We calculated longitudinal speed of sound and Debye temperature for 16 crystals of space group P6_3/mmc with PBE in VASP, and the results are collected in the table below.

| crystal | longitudinal speed of sound (km/s) | elastic Debye temperature (K) |
|---|---|---|
| LiAlC | 8.059 | 688.15 |
| Si | 8.663 | 626.71 |
| Nb2BP | 7.674 | 621.92 |
| Zr2SN2 | 6.819 | 489.82 |
| GaInO3 | 6.410 | 488.69 |
| NaLiS | 5.683 | 425.96 |
| Li2S | 5.879 | 415.95 |
| MgGa2P2 | 5.702 | 406.41 |
| SrCuN | 4.844 | 349.37 |
| Ge | 4.823 | 335.92 |
| AlAuS2 | 4.457 | 280.73 |
| In2Cd2O5 | 4.852 | 273.33 |
| Sn | 3.469 | 197.98 |
| BaAgBi | 2.897 | 172.43 |
| K3As | 3.172 | 166.10 |
| CsHgSb | 2.386 | 128.53 |

Sorting by Debye temperature mostly sorts by longitudinal speed of sound as well: crystals with a higher Debye temperature generally show a higher longitudinal speed of sound. Compare Ge with In2Cd2O5: Ge has the higher Debye temperature, 335.92 K against 273.33 K, and still its longitudinal speed of sound is lower, 4.823 km/s against 4.852 km/s.